For 7 crystals that contain iodine, we calculated the effective electron mass, band gap, volume per atom and density with revPBE+D3(BJ), using CP2K 2026.2, and the results are collected in the table below.

| crystal | electron mass (mₑ) | band gap (eV) | volume per atom (Å³) | density (g/cm³) |
|---|---|---|---|---|
| CsNaI2O8 (R-3m) | 0.70 | 1.892 | 19.4 | 3.84 |
| RbNaI2O8 (R-3m) | 0.65 | 1.802 | 18.1 | 3.74 |
| TlBiI4 (Cmmm) | 0.30 | 0.838 | 47.0 | 5.43 |
| TlSbI4 (Cmmm) | 0.28 | 0.573 | 45.5 | 5.07 |
| TlAsI4 (Cmmm) | 0.24 | 0.369 | 41.4 | 5.26 |
| Ag5PS4I2 (Amm2) | 0.20 | 0.981 | 23.0 | 5.74 |
| CsAuI3 (I4/mmm) | 0.15 | 0.360 | 41.6 | 5.67 |

Of all the entries, CsNaI2O8 reaches the largest band gap, 1.892 eV, whereas CsAuI3 shows the smallest, 0.360 eV. The band gap and the effective electron mass largely move together, so a larger band gap mostly comes with a larger effective electron mass. The trend does not hold for Ag5PS4I2 and TlSbI4. Although the band gap of Ag5PS4I2, 0.981 eV, is larger than that of TlSbI4, 0.573 eV, its effective electron mass is smaller, at 0.20 mₑ against 0.28 mₑ. Going down the group in the series TlAsI4 0.369 eV, TlSbI4 0.573 eV, TlBiI4 0.838 eV, each replacement raises the band gap.

These results do not indicate whether each crystal can be made in practice, and some of the structures exist only on paper.